Maximum zone-centre phonon frequency without LO shift, band gap and lattice parameter a for a set of crystals of space group P4mm

For 6 crystals of space group P4mm, the maximum zone-centre phonon frequency without LO shift, band gap and lattice parameter a were calculated with AM05, using VASP, and are collected in the table below.

| crystal | max. phonon at Γ, no LO shift (cm⁻¹) | band gap (eV) | a (Å) |
|---|---|---|---|
| CaZrO3 | 591 | 3.451 | 4.028 |
| MgTiO3 | 826 | 2.870 | 3.693 |
| SrTiO3 | 544 | 1.828 | 3.896 |
| TiTaMo2 | 284 | 0.000 | 3.137 |
| TiTaW2 | 284 | 0.000 | 3.148 |
| TiTaNb2 | 234 | 0.000 | 3.266 |

With 826 cm⁻¹, the maximum zone-centre phonon frequency without LO shift of MgTiO3 is the highest in the table. The maximum zone-centre phonon frequency without LO shift of TiTaNb2, 234 cm⁻¹, is the lowest. The band gap mostly follows the maximum zone-centre phonon frequency without LO shift: crystals with a higher maximum zone-centre phonon frequency without LO shift generally show a larger band gap. The trend does not hold for MgTiO3 and CaZrO3. Although MgTiO3 has the higher maximum zone-centre phonon frequency without LO shift, 826 cm⁻¹ compared with 591 cm⁻¹, its band gap of 2.870 eV is smaller than that of CaZrO3, 3.451 eV. Among the crystals, 3 contain oxygen. Their mean maximum zone-centre phonon frequency without LO shift is 654 cm⁻¹, while the other crystals have a mean of 267 cm⁻¹.